Calculations with PBE+D3(BJ) in CP2K gave the surface energy and band gap of 10 films with (11-20) faces, which are listed in the table.

```
crystal,crystal structure,film,surface energy (J/m²),band gap (eV)
CdSiAs2(11-20),R3m,4.1 Å,0.39,1.095
AlGaBiAs(11-20),R3m,4.3 Å,0.49,1.254
GaAlSb2(11-20),R3m,8.8 Å,0.70,0.652
RbLuSe2(11-20),R-3m,6.2 Å,0.78,1.510
Sr2Ag2PbAs(11-20),P-6m2,9.4 Å,0.89,0.000
CaCd2P2(11-20),P-3m1,8.6 Å,1.03,0.694
Al2AsP(11-20),R3m,9.9 Å,1.06,0.867
Al3CuAg(11-20),P3m1,6.3 Å,1.25,0.000
NaLaO2(11-20),R-3m,5.4 Å,1.47,1.732
InN(11-20),wurtzite,5.4 Å,1.58,0.382
```

No clear connection between the band gap and the surface energy appeared in these data.